For 13 crystals that contain gallium, the formation energy and volume per atom were calculated with PBE using the unnamed code. The results are collected in the following table.

| crystal | formation energy (eV/atom) | volume per atom (Å³) |
|---|---|---|
| Sc2GaInO6 (P1) | -2.519 | 12.5 |
| MgZn5Al3GaO12 (Cm) | -2.031 | 11.0 |
| YAl4GaN6 (C2) | -0.937 | 9.8 |
| Sc2AlGaB2N6 (Cm) | -0.931 | 10.3 |
| ScAlGa2N4 (P-42m) | -0.892 | 12.2 |
| Al2GaAs3 (Cmc2_1) | -0.434 | 23.6 |
| Al2GaIn2P5 (Pm) | -0.419 | 22.9 |
| Ga3AlAs4 (P-43m) | -0.384 | 23.7 |
| Ti2GaCuS6 (P4/mmm) | -0.348 | 21.0 |
| GaAgTe2 (I-42d) | -0.286 | 31.6 |
| GaIn5As6 (Cm) | -0.252 | 28.6 |
| GaSb (wurtzite) | -0.152 | 30.0 |
| AlGaInBSb4 (Cm) | 0.139 | 28.4 |

The highest formation energy in the table belongs to AlGaInBSb4 (0.139 eV/atom), the lowest to Sc2GaInO6 (-2.519 eV/atom). As a rule, the crystals whose volume per atom is larger are also those whose formation energy is higher. The tendency is not without exceptions. One departure from the trend concerns Sc2GaInO6 and Sc2AlGaB2N6. With a volume per atom of 12.5 Å³, Sc2GaInO6 lies above Sc2AlGaB2N6 at 10.3 Å³, but its formation energy, -2.519 eV/atom, is lower than that of Sc2AlGaB2N6, -0.931 eV/atom. The 3 crystals that contain scandium have a mean formation energy of -1.447 eV/atom, compared with -0.510 eV/atom for the remaining ones.